**Calculated band gaps for crystals with the spinel structure**

For 7 crystals with the spinel structure, band gaps were calculated with LAK, using VASP. The results are collected below. Structure relaxation had been done beforehand with PBEsol. The mean atomic masses were not computed but derived from the formulas.

```
crystal   mean atomic mass (u)  band gap (eV)
Ni2AgTe4                105.09          0.000
Ni2CuTe4                 98.76          0.000
MnGa2O4                  36.91          1.995
ZnIn2O4                  51.29          2.157
TiNi2O4                  32.75          2.168
MgSc2S4                  34.64          2.271
ZnAl2O4                  26.19          4.998
```

Crystals that contain nickel, 3 in number, average 0.723 eV in band gap, compared with 2.855 eV for the rest. A higher mean atomic mass tends to come with a smaller band gap. ZnIn2O4 and MnGa2O4 go against this. ZnIn2O4 has the higher mean atomic mass (51.29 u against 36.91 u), yet its band gap, 2.157 eV, is larger than that of MnGa2O4, 1.995 eV.